Computed density of states near the Fermi level and work function for a set of films with (10-10) faces

This table reports calculated density of states near the Fermi level and work function for 14 films with (10-10) faces. All values come from LDA calculations performed in Quantum ESPRESSO 7.5. Structural relaxation was carried out beforehand with a different method, PBEsol.

| crystal | crystal structure | film | DOS within 0.2 eV of the Fermi level (states/eV per atom) | work function (eV) |
|---|---|---|---|---|
| LiC6(10-10) | P6/mmm | 14.9 Å | 0.25 | 5.7 |
| Pt2TeSe(10-10) | – | 7 Å, Se at the surface | 0.64 | 5.5 |
| Ru(10-10) | – | 12 Å, Ru at the surface | 1.14 | 5.2 |
| Ge3Sn3H2(10-10) | – | 11 Å, H-capped, H at the surface | 0.05 | 4.5 |
| TiMoN2(10-10) | P-3m1 | 9.8 Å | 0.44 | 4.5 |
| HfTi2N3(10-10) | P-3m1 | 10.6 Å | 0.45 | 4.3 |
| TaNb3N4(10-10) | – | 10 Å, Ta at the surface | 0.47 | 4.3 |
| ZrN(10-10) | – | 11 Å, N at the surface | 0.37 | 4.2 |
| Zr2CN(10-10) | R-3m | 5.6 Å | 0.61 | 4.0 |
| HfN(10-10) | NiAs type | 10.8 Å | 0.38 | 4.0 |
| NbN(10-10) | – | 10 Å, Nb at the surface | 0.54 | 3.9 |
| Zr2HfN3(10-10) | – | 8 Å, Hf at the surface | 0.38 | 3.9 |
| Zr2HfCN2(10-10) | P-3m1 | 11.2 Å | 0.33 | 3.8 |
| YMgTl(10-10) | – | 13 Å, Tl at the surface | 0.63 | 3.6 |

For the crystals listed, work function and density of states near the Fermi level appear to be unrelated, at least in any clear way. Of all entries, Ru(10-10) has the highest density of states near the Fermi level and Ge3Sn3H2(10-10) the lowest density of states near the Fermi level, at 1.14 states/eV per atom and 0.05 states/eV per atom respectively.